Crystals of three elements: formation energy, Debye temperature and elastic constant C13

Each row is one of 14 crystals of three elements. The columns give the formation energy, Debye temperature and elastic constant C13. These were calculated in SIESTA 5.4.2 with PBEsol.

| crystal | formation energy (eV/atom) | elastic Debye temperature (K) | C13 (GPa) |
|---|---|---|---|
| LiBiO3 (R3c) | -1.2222 | 413.0 | 52.31 |
| NaTaO2 (P6_3/mmc) | -2.4028 | 529.3 | 56.64 |
| MgZnO2 (P-4m2) | -2.2025 | 418.8 | 118.00 |
| SrTiO3 (P4/mbm) | -3.4298 | 703.0 | 103.31 |
| Mg7Se2S5 (I-4m2) | -1.3795 | 303.2 | 46.86 |
| VBS4 (I-4) | -0.4973 | 267.4 | 24.27 |
| AlIn2Sb3 (P-3m1) | -0.0004 | 168.1 | 55.41 |
| ZnHgSe2 (P3m1) | -0.3976 | 146.0 | 43.05 |
| HfTiS4 (I-4) | -1.2262 | 163.1 | 14.78 |
| KCrS2 (R-3m) | -1.1409 | 420.6 | 38.33 |
| Cd2SnSe3 (P-3m1) | -0.5278 | 247.4 | 52.37 |
| K4SnP2 (R-3m) | -0.1974 | 185.7 | 9.10 |
| SrZrO3 (P4/mbm) | -3.5122 | 577.1 | 97.52 |
| Hg2SeS (P3m1) | -0.2820 | 129.4 | 45.30 |

The largest value of the Debye temperature is 703.0 K, for SrTiO3. The smallest is 129.4 K, for Hg2SeS. Crystals with a higher Debye temperature mostly have a lower formation energy. Compare VBS4 and HfTiS4. VBS4 has a higher Debye temperature, 267.4 K against 163.1 K. Yet its formation energy is higher, -0.4973 eV/atom against -1.2262 eV/atom. Among the crystals, 5 contain oxygen. On average, their Debye temperature is 528.2 K. The remaining crystals average 225.7 K.